Listed here are 12 strontium-doped crystals together with their distance to the site's neighbours and maximum gap near the Fermi level, each value having been calculated at the PBE level in Quantum ESPRESSO.

```json
[
  {"crystal": "KYF4", "crystal structure": "R-3m", "defect": "Sr-doped, cell of 24 atoms", "mean distance to neighbours (Å)": 2.4898, "max. gap near the Fermi level (eV)": 6.70},
  {"crystal": "BaF2", "crystal structure": "fluorite", "defect": "Sr-doped, cell of 24 atoms", "mean distance to neighbours (Å)": 2.6068, "max. gap near the Fermi level (eV)": 6.50},
  {"crystal": "La2AlGaO6", "crystal structure": "R-3", "defect": "Sr-doped, cell of 30 atoms", "mean distance to neighbours (Å)": 2.5415, "max. gap near the Fermi level (eV)": 4.45},
  {"crystal": "LuTaO4", "crystal structure": "C2/c", "defect": "Sr-doped, cell of 24 atoms", "mean distance to neighbours (Å)": 2.4975, "max. gap near the Fermi level (eV)": 4.32},
  {"crystal": "LaNbO4", "crystal structure": "I4_1/a", "defect": "Sr-doped, cell of 24 atoms", "mean distance to neighbours (Å)": 2.5935, "max. gap near the Fermi level (eV)": 4.19},
  {"crystal": "K2CaC2O6", "crystal structure": "R-3m", "defect": "Sr-doped, cell of 44 atoms", "mean distance to neighbours (Å)": 2.8316, "max. gap near the Fermi level (eV)": 3.62},
  {"crystal": "BaZr2PbO6", "crystal structure": "Pmm2", "defect": "Sr-doped, cell of 40 atoms", "mean distance to neighbours (Å)": 2.9620, "max. gap near the Fermi level (eV)": 3.38},
  {"crystal": "BaO2", "crystal structure": "I4/mmm", "defect": "Sr-doped, cell of 24 atoms", "mean distance to neighbours (Å)": 2.7173, "max. gap near the Fermi level (eV)": 2.32},
  {"crystal": "BaCaTi2O6", "crystal structure": "Pmm2", "defect": "Sr-doped, cell of 40 atoms", "mean distance to neighbours (Å)": 2.6127, "max. gap near the Fermi level (eV)": 2.05},
  {"crystal": "BaSnS2", "crystal structure": "P2_1/c", "defect": "Sr-doped, cell of 32 atoms", "mean distance to neighbours (Å)": 3.0884, "max. gap near the Fermi level (eV)": 1.55},
  {"crystal": "CaSnO3", "crystal structure": "cubic perovskite", "defect": "Sr-doped, cell of 40 atoms", "mean distance to neighbours (Å)": 2.8982, "max. gap near the Fermi level (eV)": 1.35},
  {"crystal": "BaSnO3", "crystal structure": "cubic perovskite", "defect": "Sr-doped, cell of 40 atoms", "mean distance to neighbours (Å)": 2.9157, "max. gap near the Fermi level (eV)": 0.49}
]
```

As a rule, those crystals whose distance to the site's neighbours is larger have a maximum gap near the Fermi level that is smaller. Not every pair follows the trend. Sr-doped BaF2, whose distance to the site's neighbours is larger than that of Sr-doped LuTaO4 (2.6068 Å versus 2.4975 Å), has a maximum gap near the Fermi level of 6.50 eV, which is larger than the 4.32 eV found for Sr-doped LuTaO4.